### Crystals that contain oxygen and their Young's modulus and longitudinal speed of sound

For 13 crystals that contain oxygen, the table gives the Young's modulus and longitudinal speed of sound. The calculations used vdW-DF-C09 as implemented in SIESTA 5.4.2.

```
crystal          structure  Young's modulus (GPa)  longitudinal speed of sound (km/s)
TiO2                  Pa-3                 291.65                                9.47
WO3                 P6/mmm                 287.19                                7.30
Li2SbPO6               R-3                 257.51                                7.95
BaTaO3    cubic perovskite                 256.26                                6.06
WO3                 P4/nmm                 254.29                                6.84
Li2VSbO6               R-3                 237.96                                7.72
Sr2SiO4             I4/mmm                 216.75                                6.97
TaCuO3                R-3c                 194.05                                6.12
WO3                   Cmcm                 181.01                                6.26
BaPbO3    cubic perovskite                 167.28                                4.94
ZnCu3O4              Pm-3m                 164.52                                6.28
W2S5O               I4/mmm                 116.50                                5.99
Sr3SiO               Pm-3m                 103.95                                5.26
```

The highest longitudinal speed of sound in the table is that of TiO2, 9.47 km/s. The lowest is that of BaPbO3, 4.94 km/s. Crystals with a higher longitudinal speed of sound mostly have a higher Young's modulus as well. The tendency does not hold for Sr2SiO4 and BaTaO3. Although the longitudinal speed of sound of Sr2SiO4 is higher (6.97 km/s against 6.06 km/s), its Young's modulus is lower (216.75 GPa against 256.26 GPa). ZnCu3O4 and TaCuO3 are also an exception. ZnCu3O4 has the higher longitudinal speed of sound (6.28 km/s against 6.12 km/s), yet its Young's modulus is lower (164.52 GPa against 194.05 GPa). BaTaO3 and W2S5O have nearly the same longitudinal speed of sound, 6.06 km/s and 5.99 km/s. Their Young's moduli differ clearly, 256.26 GPa against 116.50 GPa.